Films that contain arsenic: surface energy and ionisation energy

Here we collect the surface energy and ionisation energy of 11 films that contain arsenic. The values come from calculations with PBEsol, run in VASP.

```
crystal,crystal structure,film,surface energy (J/m²),ionisation energy (eV)
GaAlAs2(100),Pmn2_1,4.0 Å,0.62,5.445
AlGa4As5(11-20),R3m,4.0 Å,0.58,5.312
Al4SbAs3(010),Cm,6.2 Å,0.77,5.234
In5As3P2(11-20),R3m,4.2 Å,0.48,5.219
Ga2AsP(11-20),R3m,9.8 Å,0.77,5.097
AlIn2As3(010),Imm2,6.3 Å,0.63,4.997
GaIn2As3(11-20),P3m1,6.3 Å,0.58,4.968
Ga2AsN(11-20),R3m,7.1 Å,0.28,4.924
Ga5SbAs4(010),Cm,6.1 Å,0.68,4.912
AlB2AsP2(11-20),P3m1,8.3 Å,0.78,4.753
GaIn2SbAs2(010),Imm2,19.3 Å,0.56,4.562
```

Knowing the ionisation energy of a crystal here says little about its surface energy. Compare Al4SbAs3(010) and In5As3P2(11-20). Their ionisation energy is almost equal, at 5.234 eV and 5.219 eV. Their surface energy differs, at 0.77 J/m² and 0.48 J/m². In this table, the surface energy of AlB2AsP2(11-20) is the highest, at 0.78 J/m². That of Ga2AsN(11-20) is the lowest, at 0.28 J/m².